**Values of elastic constant C44 and longitudinal speed of sound across crystals of space group R-3m**

Using MACE 0.3.16 at the MACE-MPA-0 level, we calculated the elastic constant C44 and longitudinal speed of sound of 14 crystals of space group R-3m. The table summarizes the results.

| crystal | C44 (GPa) | longitudinal speed of sound (km/s) |
|---|---|---|
| Ti2FePt3 | 69 | 5.0 |
| Eu2Al3In | 46 | 4.2 |
| TaNbB2 | 242 | 7.4 |
| NbCrN2 | 142 | 7.2 |
| AgMo | 34 | 4.2 |
| Al2PN | 73 | 6.8 |
| Hf3Nb2C5 | 207 | 7.2 |
| Th2Zn17 | 47 | 4.3 |
| Ge3Sn3P8 | 15 | 4.5 |
| MgAl2N2 | 35 | 9.0 |
| HfNb3O8 | 122 | 7.1 |
| KDyTe2 | 17 | 3.1 |
| Hf5As4C | 101 | 4.7 |
| Hf2Ta3N5 | 126 | 5.4 |

A higher longitudinal speed of sound mostly goes with a higher elastic constant C44. MgAl2N2 departs from this trend: its longitudinal speed of sound of 9.0 km/s exceeds the 5.4 km/s of Hf2Ta3N5, yet its elastic constant C44 of 35 GPa is lower than the 126 GPa of Hf2Ta3N5.